Calculations with r2SCAN in the unnamed plane-wave code gave the density and volume per atom of 17 crystals that contain aluminium, which are listed here.

```
crystal             density (g/cm³)  volume per atom (Å³)
MgAl (Pmma)                    2.26                18.809
Sc3AlO6 (R3)                   3.97                10.787
Al2SnO4 (Ama2)                 4.00                14.044
YAl3O6 (Cm)                    4.00                11.026
Mg3Al2SnO8 (Cm)                4.17                10.630
Al8CoNi3 (Pm-3m)               4.19                14.897
Al3Ga2As5 (C2)                 4.33                22.837
Al4Cu3 (C2/m)                  5.18                13.675
AlIn3Sb3As (R3m)               5.28                31.878
Al2CoNi (P2_1)                 5.99                11.895
Al4Ag3 (I4/mmm)                6.23                16.421
La2AlFeO6 (Fm-3m)              6.63                11.440
Nb3AlC2 (P6_3/mmc)             6.79                13.446
TaAlO4 (Pc)                    7.73                 9.730
TiAl5Ru6 (Cmmm)                8.11                13.461
Hf3AlC (Cmcm)                 11.04                17.288
Ta2AlW (P4_2/mmc)             14.32                16.606
```

Within this set, the volume per atom does not follow the density in any clear way. Dividing the mean atomic mass by the volume per atom gives the density. In units of u and Å³, a factor of 1.6605 is needed to express it in g/cm³. The 6 crystals that contain oxygen have a mean volume per atom of 11.276 Å³, the others one of 17.383 Å³. The volume per atom ranges from 9.730 Å³ for TaAlO4 to 31.878 Å³ for AlIn3Sb3As. Al4Cu3 and AlIn3Sb3As have nearly the same density (5.18 g/cm³ and 5.28 g/cm³), but their volume per atom differs clearly: 13.675 Å³ against 31.878 Å³.